# A table of maximum zone-centre phonon frequency without LO shift and lattice parameter a for crystals with the cubic perovskite structure

The table below lists the maximum zone-centre phonon frequency without LO shift and lattice parameter a of 16 crystals with the cubic perovskite structure, calculated with CHGNet 0.3.0 in the chgnet package.

```
crystal,"max. phonon at Γ, no LO shift (cm⁻¹)",a (Å)
CsPbI3,76.95,6.41
CsGeI3,61.08,6.02
KCdI3,86.24,6.00
CsGeBr3,68.48,5.60
CsGeCl3,90.37,5.35
CsPbF3,112.17,4.91
BaZrO3,467.72,4.25
PbZrO3,440.42,4.21
HfPbO3,528.91,4.15
SrHfO3,551.18,4.14
CaHfO3,663.91,4.10
MgHfO3,669.21,4.07
CaSnO3,687.26,4.07
TaAgO3,517.56,4.00
PbTiO3,391.62,3.98
SrTiO3,480.78,3.94
```

In most cases a crystal with a higher maximum zone-centre phonon frequency without LO shift than another has a smaller lattice parameter a. An exception is HfPbO3: its maximum zone-centre phonon frequency without LO shift is higher than that of PbTiO3 (528.91 cm⁻¹ against 391.62 cm⁻¹), yet its lattice parameter a is larger (4.15 Å against 3.98 Å). A series in which one element moves down its group shows the maximum zone-centre phonon frequency without LO shift decreasing at every step: MgHfO3 669.21 cm⁻¹, CaHfO3 663.91 cm⁻¹, SrHfO3 551.18 cm⁻¹. The 10 crystals that contain oxygen have a mean maximum zone-centre phonon frequency without LO shift of 539.86 cm⁻¹, the others one of 82.55 cm⁻¹. CaSnO3 has the highest maximum zone-centre phonon frequency without LO shift, 687.26 cm⁻¹, and CsGeI3 the lowest, 61.08 cm⁻¹.